# Calculated density, bulk modulus, shear modulus and lattice parameter a of crystals of space group P31m that contain tellurium

For 6 crystals of space group P31m that contain tellurium, we calculated the density, bulk modulus, shear modulus and lattice parameter a with MACE-MPA-0+D3(BJ), using MACE, and the results are collected in the table below.

\begin{tabular}{lrrrr}
\hline
crystal & density (g/cm³) & bulk modulus (GPa) & shear modulus (GPa) & a (Å) \\
\hline
Al4TeSe2S & 3.49 & 31 & 16.2 & 6.51 \\
Ga9In3TeSe2S9 & 4.37 & 33 & 20.8 & 6.47 \\
Ga9In3Te2SeS9 & 4.43 & 32 & 19.6 & 6.51 \\
Ga3In9TeSe9S2 & 5.19 & 27 & 15.1 & 6.86 \\
Ga3In9Te2Se9S & 5.30 & 27 & 14.1 & 6.92 \\
SiGeBi2Te6 & 6.65 & 29 & 15.6 & 7.24 \\
\hline
\end{tabular}

- Crystals with a higher density tend to have a larger lattice parameter a as well.
- The trend does not hold for Ga9In3TeSe2S9 and Al4TeSe2S. Although the density of Ga9In3TeSe2S9, 4.37 g/cm³, is higher than that of Al4TeSe2S, 3.49 g/cm³, its lattice parameter a is smaller, at 6.47 Å against 6.51 Å.
- The largest lattice parameter a in the table belongs to SiGeBi2Te6 (7.24 Å), and the smallest belongs to Ga9In3TeSe2S9 (6.47 Å).

Calculations of this kind do not show whether all of these crystals can be made, and some of them exist only on paper.